This table holds transverse speed of sound, longitudinal speed of sound and Young's modulus of 10 crystals of three elements, all worked out by calculation in tblite 0.8.0 with GFN1-xTB.

| crystal | transverse speed of sound (km/s) | longitudinal speed of sound (km/s) | Young's modulus (GPa) |
|---|---|---|---|
| Al4As3P (Pc) | 3.0 | 5.580 | 80.0 |
| Cu3BrCl2 (Immm) | 2.1 | 4.547 | 64.8 |
| B5SbP4 (Imm2) | 5.6 | 8.983 | 288.5 |
| ZrSi3C4 (Amm2) | 4.3 | 8.452 | 183.8 |
| GaInP2 (R3m) | 2.8 | 5.185 | 84.6 |
| In3AsP2 (C222_1) | 2.1 | 4.288 | 57.1 |
| B2PN (I-42d) | 8.0 | 12.736 | 480.4 |
| Si8Ge3Sn (Cm) | 3.3 | 6.139 | 92.8 |
| Cu2HgI4 (I-42m) | 1.4 | 2.393 | 28.6 |
| Si4GeSn (P3m1) | 3.0 | 5.699 | 82.8 |

Crystals with a higher Young's modulus mostly have a higher longitudinal speed of sound as well. GaInP2 goes against this. Its Young's modulus is higher than that of Al4As3P (84.6 GPa against 80.0 GPa), yet its longitudinal speed of sound is lower (5.185 km/s against 5.580 km/s).